## Point defects in crystals that contain osmium: distance to the site's neighbours and change in volume per atom

The table lists distance to the site's neighbours and change in volume per atom for 13 point defects in crystals that contain osmium. All values were calculated with PBEsol in VASP.

| crystal | crystal structure | defect | mean distance to neighbours (Å) | change in volume (%) |
|---|---|---|---|---|
| FeOsSb3As | Pm | 8.33% P | 2.6363 | -2.20 |
| OsAs2 | Pnnm | Co-doped, +0.5% biaxial strain in the (010) plane, cell of 24 atoms | 2.4121 | -0.62 |
| OsB2 | Pmmn | 25% C | 1.5947 | -0.60 |
| Os | hcp | Mn-doped, cell of 36 atoms | 2.6732 | -0.60 |
| Li2NbOsO6 | R-3 | Sb-doped, cell of 40 atoms | 2.0092 | -0.25 |
| Ba2CaOsO6 | Fm-3m | Rb-doped, cell of 40 atoms | 3.0191 | 0.01 |
| TaAlOs2 | Heusler | Zn-doped, cell of 32 atoms | 2.6927 | 0.02 |
| OsSi | R3 | 6.25% Ir, +1% biaxial strain in the (111) plane | 2.4275 | 0.13 |
| Os2Si3 | Pbcn | Ge-doped, cell of 40 atoms | 2.6650 | 0.38 |
| TiOsP | P-62m | 11.1% Nb | 2.8907 | 0.46 |
| LaOs4As12 | Im-3 | Ag-doped, cell of 34 atoms | 2.5667 | 1.24 |
| Mg2OsH6 | Fm-3m | Sr-doped, cell of 36 atoms | 2.4987 | 6.16 |
| Ba2LiOsO6 | Fm-3m | 16.7% S | 2.3032 | 13.05 |

No clear trend links distance to the site's neighbours to change in volume per atom in this set. Split by whether they contain oxygen, the crystals differ in mean change in volume per atom: 4.27 % for those 3, 0.44 % for the others.